**Band gap, ionisation energy, energy above the bulk and electron affinity of sheets that contain sulfur: calculated values**

For 9 sheets that contain sulfur I computed the band gap, ionisation energy, energy above the bulk and electron affinity with r2SCAN+D3(BJ) in GPAW 26.7.0. The table gives the results.

```json
[
  {"crystal": "Pd3P2S8", "form": "2 layers", "band gap (eV)": 1.88, "ionisation energy (eV)": 6.602, "energy above the bulk (J/m²)": 0.42, "electron affinity (eV)": 4.7},
  {"crystal": "InSb2S4Cl", "form": "2 layers", "band gap (eV)": 1.85, "ionisation energy (eV)": 6.113, "energy above the bulk (J/m²)": 0.45, "electron affinity (eV)": 4.3},
  {"crystal": "W2MoSe2S4", "form": "single layer", "band gap (eV)": 1.79, "ionisation energy (eV)": 5.783, "energy above the bulk (J/m²)": 0.44, "electron affinity (eV)": 4.0},
  {"crystal": "Cu2WS4", "form": "2 layers", "band gap (eV)": 1.72, "ionisation energy (eV)": 5.880, "energy above the bulk (J/m²)": 0.37, "electron affinity (eV)": 4.2},
  {"crystal": "GeSn3S8", "form": "2 layers", "band gap (eV)": 1.49, "ionisation energy (eV)": 6.919, "energy above the bulk (J/m²)": 0.30, "electron affinity (eV)": 5.4},
  {"crystal": "Ga2NiS4", "form": "2 layers", "band gap (eV)": 1.18, "ionisation energy (eV)": 4.836, "energy above the bulk (J/m²)": 0.28, "electron affinity (eV)": 3.7},
  {"crystal": "HfPtS4", "form": "single layer", "band gap (eV)": 1.11, "ionisation energy (eV)": 6.374, "energy above the bulk (J/m²)": 0.34, "electron affinity (eV)": 5.3},
  {"crystal": "Nb2S5", "form": "2 layers", "band gap (eV)": 1.02, "ionisation energy (eV)": 6.894, "energy above the bulk (J/m²)": 0.27, "electron affinity (eV)": 5.9},
  {"crystal": "TiS3", "form": "single layer", "band gap (eV)": 0.54, "ionisation energy (eV)": 5.577, "energy above the bulk (J/m²)": 0.41, "electron affinity (eV)": 5.0}
]
```

The largest band gap I found is that of Pd3P2S8 (1.88 eV). The smallest band gap is that of TiS3 (0.54 eV). As a tendency, I see a larger band gap in the crystals whose energy above the bulk is higher. This does not hold for TiS3 and GeSn3S8. With 0.41 J/m² against 0.30 J/m², TiS3 has the higher energy above the bulk, yet its band gap is smaller: 0.54 eV against 1.49 eV.